# Formation energy, density of states near the Fermi level and volume per atom of crystals that contain gallium

The following table gives calculated formation energy, density of states near the Fermi level and volume per atom for 7 crystals that contain gallium. The calculations used r2SCAN and were carried out with the unnamed plane-wave code. Unlike the other columns, the mean atomic mass is obtained from the formula alone.

```
crystal            formation energy (eV/atom)  mean atomic mass (u)  DOS within 0.2 eV of the Fermi level (states/eV per atom)  volume per atom (Å³)
SrGa2Ag3 (P6/mmm)                       -0.23                 91.78                                                      0.461                 20.85
Ga2SbP (R-3m)                            0.01                 73.05                                                      0.412                 20.08
Sc2ZnGa (P4/mmm)                        -0.57                 56.25                                                      0.607                 18.48
GaAg6Sb (Pmm2)                           0.04                104.84                                                      0.272                 18.23
Ga4Ag3 (Amm2)                            0.10                 86.07                                                      0.302                 17.68
GaPd5P (P4/mmm)                         -0.59                 90.40                                                      0.129                 14.75
TiGaNi (P-62m)                          -0.59                 58.76                                                      0.506                 13.64
```

Values of the density of states near the Fermi level lie between 0.129 states/eV per atom, for GaPd5P, and 0.607 states/eV per atom, for Sc2ZnGa. The mean atomic mass and the density of states near the Fermi level broadly move in opposite directions: where the mean atomic mass is higher, the density of states near the Fermi level is usually lower. The tendency does not hold for SrGa2Ag3 and Ga4Ag3. Although the mean atomic mass of SrGa2Ag3 is higher (91.78 u compared with 86.07 u), its density of states near the Fermi level, 0.461 states/eV per atom, is higher than that of Ga4Ag3, 0.302 states/eV per atom. A similar mean atomic mass does not imply a similar density of states near the Fermi level: SrGa2Ag3 (91.78 u, 0.461 states/eV per atom) and GaPd5P (90.40 u, 0.129 states/eV per atom) are an example.